**Crystals of three elements: effective electron mass and band gap**

This table gives the effective electron mass and band gap of 10 crystals of three elements. The values come from mBJ calculations run in VASP. Before these calculations, all structures were relaxed with PBE. Unlike the other columns, the mean atomic mass is fixed by the formula.

```
crystal            mean atomic mass (u)  electron mass (mₑ)  band gap (eV)
Cd5Te3Se2 (I-4m2)                   110                0.15           1.56
CaZn3Te4 (Amm2)                      93                0.22           2.22
Be4CdSe5 (I-4m2)                     54                0.37           3.22
Zr3HfO8 (Amm2)                       48                1.12           5.10
NaReO4 (I4_1/a)                      46                6.09           4.82
Zr2GeO6 (C2)                         39                1.85           6.03
MgZn6O7 (Imm2)                       38                0.35           2.71
CaZrO3 (P4mm)                        36                0.83           4.53
LuAl3O6 (R3)                         35                0.42           6.60
Al2SiO5 (Pnnm)                       20                0.48           7.12
```

As a rule, a higher mean atomic mass comes with a smaller band gap. The trend is clear but not strict. Against the trend, the band gap of Zr3HfO8 is larger than that of MgZn6O7, at 5.10 eV against 2.71 eV. This holds although the mean atomic mass of Zr3HfO8 is higher, at 48 u against 38 u. Another exception is the pair of Zr2GeO6 and CaZrO3. Zr2GeO6 has the higher mean atomic mass, with 39 u against 36 u. Yet the band gap of Zr2GeO6 is larger, with 6.03 eV against 4.53 eV. The band gap ranges from 1.56 eV for Cd5Te3Se2 to 7.12 eV for Al2SiO5. For the 7 crystals that contain oxygen, the band gap averages 5.27 eV. For all others it averages 2.33 eV.